Crystals of space group P6_222: calculated mean nearest-neighbour distance and density

For 6 crystals of space group P6_222 we calculated the mean nearest-neighbour distance and density with PET-OMAD-S+D3(BJ), using UPET 0.3.1. The results are collected in the table below. The mean atomic mass follows from the formula, so it does not depend on the method used.

\begin{tabular}{lrrr}
\hline
crystal & mean nearest-neighbour distance (Å) & density (g/cm³) & mean atomic mass (u) \\
\hline
ZnSe & 2.45 & 6.173 & 72.2 \\
SiSe2 & 2.29 & 3.421 & 62.0 \\
SiS2 & 2.13 & 2.024 & 30.7 \\
SnO2 & 1.93 & 3.768 & 50.2 \\
GeO2 & 1.73 & 3.565 & 34.9 \\
SiO2 & 1.61 & 2.423 & 20.0 \\
\hline
\end{tabular}

Of the crystals listed, ZnSe has the largest mean nearest-neighbour distance (2.45 Å) and SiO2 has the smallest mean nearest-neighbour distance (1.61 Å). The table shows a positive tendency between mean nearest-neighbour distance and mean atomic mass. A larger mean nearest-neighbour distance mostly comes with a higher mean atomic mass. A counterexample: SiS2 (mean nearest-neighbour distance 2.13 Å, mean atomic mass 30.7 u) and SnO2 (mean nearest-neighbour distance 1.93 Å, mean atomic mass 50.2 u). The mean nearest-neighbour distance of SiS2 is larger, yet its mean atomic mass is lower. The series SiO2 1.61 Å, SiS2 2.13 Å, SiSe2 2.29 Å replaces a single element by the next one down its group, and each replacement raises the mean nearest-neighbour distance.